### Films that contain nitrogen: work function, surface energy and density of states near the Fermi level

Below are the work function, surface energy and density of states near the Fermi level of 7 films that contain nitrogen. All values were calculated with PBE using CP2K 2026.2.

```
crystal        crystal structure    film  work function (eV)  surface energy (J/m²)  DOS within 0.2 eV of the Fermi level (states/eV per atom)
Zr2CN(110)                P4/mmm   7.0 Å                3.13                    1.5                                                       0.28
Ta2NbCN2(010)               Amm2  13.8 Å                4.58                    3.2                                                       0.39
Ti2NbN3(001)                Immm  13.7 Å                3.35                    2.4                                                       0.42
NbMoCN(11-20)               P3m1   4.4 Å                3.98                    2.6                                                       0.43
Mo2N(10-11)                 R-3m  12.2 Å                3.95                    2.3                                                       0.63
WMoN(110)                   P2/m   7.4 Å                4.11                    2.3                                                       0.64
WMo3N2(010)                 Imm2   6.4 Å                3.59                    2.1                                                       0.73
```

Where the work function is larger, the surface energy is usually higher too. Mo2N(10-11) and Ti2NbN3(001) go against this. The work function of Mo2N(10-11) is larger (3.95 eV versus 3.35 eV), but its surface energy, 2.3 J/m², is lower than the 2.4 J/m² of Ti2NbN3(001). The work function is largest for Ta2NbCN2(010) and smallest for Zr2CN(110), with values of 4.58 eV and 3.13 eV.